# Crystals of space group I422 that contain copper: bulk modulus, elastic constant C13, elastic constant C11 and lattice parameter c

This data set holds 9 crystals of space group I422 that contain copper with their bulk modulus, elastic constant C13, elastic constant C11 and lattice parameter c, all calculated with MACE-MPA-0 using MACE.

```
crystal  bulk modulus (GPa)  C13 (GPa)  C11 (GPa)   c (Å)
Al4CuIr               152.5      93.15      217.0  5.1171
In4CuAu                60.4      48.51       80.0  5.4505
LiIn4Cu                41.9      31.08       61.2  5.6212
In4CuPd                67.4      49.07      101.5  5.5177
In4NiCu                68.4      49.50      111.8  5.4318
Al4CuRu               106.6      51.08      157.5  5.1832
Al4CuAg                92.6      57.53      132.3  5.0940
In4CuAg                53.7      41.88       73.3  5.5122
Zr4CoCu               112.5      86.03      142.5  5.2746
```

Where the lattice parameter c was larger, the elastic constant C13 was mostly lower. Not every pair followed it. Al4CuIr had a larger lattice parameter c than Al4CuAg (5.1171 Å against 5.0940 Å), but an elastic constant C13 of 93.15 GPa, which was higher than the 57.53 GPa of Al4CuAg. LiIn4Cu came out with the largest lattice parameter c (5.6212 Å), while Al4CuAg had the smallest (5.0940 Å).